## Density of states near the Fermi level, maximum atomic spin moment and maximum shift of a host atom across point defects in crystals that contain iron

Below are density of states near the Fermi level, maximum atomic spin moment and maximum shift of a host atom of 9 point defects in crystals that contain iron. All values come from PBEsol calculations in VASP 6.6.1.

```
crystal     crystal structure                                              defect  DOS within 0.4 eV of the Fermi level (states/eV per atom)  max. spin moment of an atom (μB)  max. shift of a host atom (Å)
FeNiB2                   C2/m                    N interstitial, cell of 25 atoms                                                        0.5                             0.796                           0.32
YScFe4                  F-43m                        Sc vacancy, cell of 23 atoms                                                        1.0                             1.711                           0.38
Hf6Ga2Fe                P-62m  Fe-on-Hf antisite (13-fold site), cell of 27 atoms                                                        1.0                             2.281                           0.12
Fe3Sn                P6_3/mmc                        Sn vacancy, cell of 23 atoms                                                        0.8                             2.367                           0.09
Fe7Co                   Im-3m         Fe vacancy (next to 8 Fe), cell of 31 atoms                                                        0.9                             2.467                           0.07
Li2Fe2AsP                P4mm                   Fe interstitial, cell of 25 atoms                                                        0.6                             2.545                           2.12
FeCo6Pt                P4/mmm                        Pt vacancy, cell of 31 atoms                                                        1.2                             2.576                           0.12
Fe5Co3                  Im-3m         Fe vacancy (next to 8 Fe), cell of 31 atoms                                                        0.7                             2.734                           0.07
MnFeNi3Pd3              P-4m2                        Mn vacancy, cell of 31 atoms                                                        0.8                             3.694                           0.08
```

In this set, the maximum shift of a host atom does not follow the density of states near the Fermi level in any clear way. Of the crystals listed, the Pt vacancy in FeCo6Pt has the highest density of states near the Fermi level (1.2 states/eV per atom) and the N interstitial in FeNiB2 the lowest density of states near the Fermi level (0.5 states/eV per atom).